## Table of minimum optical phonon frequency, mean nearest-neighbour distance and Young's modulus for crystals of space group Imm2

We calculated the minimum optical phonon frequency, mean nearest-neighbour distance and Young's modulus of 13 crystals of space group Imm2 with SevenNet-0, using SevenNet, and collected the results in this table.

| crystal | min. optical phonon at Γ (cm⁻¹) | mean nearest-neighbour distance (Å) | Young's modulus (GPa) |
|---|---|---|---|
| CuAuSn2 | 20 | 2.70 | 30.33 |
| ZrHfNb2W2 | 30 | 2.86 | 86.38 |
| YNbO4 | 37 | 1.97 | 44.38 |
| Cd3Cu4O7 | 42 | 2.03 | 65.89 |
| In3Sb2P | 43 | 2.69 | 33.80 |
| In3SbAsP | 43 | 2.67 | 39.88 |
| HfSiGePbO8 | 49 | 1.88 | 239.05 |
| SrRu2PbO6 | 57 | 2.11 | 98.42 |
| VW3Si7Ge | 75 | 2.58 | 169.06 |
| BaRu2SnO6 | 88 | 2.09 | 101.68 |
| FeCoPt | 115 | 2.56 | 128.12 |
| VWN2 | 133 | 2.10 | 304.98 |
| Al3PN2 | 173 | 1.99 | 154.61 |

On the whole, a higher Young's modulus goes along with a higher minimum optical phonon frequency in this table. ZrHfNb2W2 doesn't follow this tendency: its Young's modulus is higher than that of In3Sb2P (86.38 GPa against 33.80 GPa), yet its minimum optical phonon frequency is lower (30 cm⁻¹ against 43 cm⁻¹). Al3PN2 comes out on top for minimum optical phonon frequency with 173 cm⁻¹, while CuAuSn2 sits at the bottom with 20 cm⁻¹.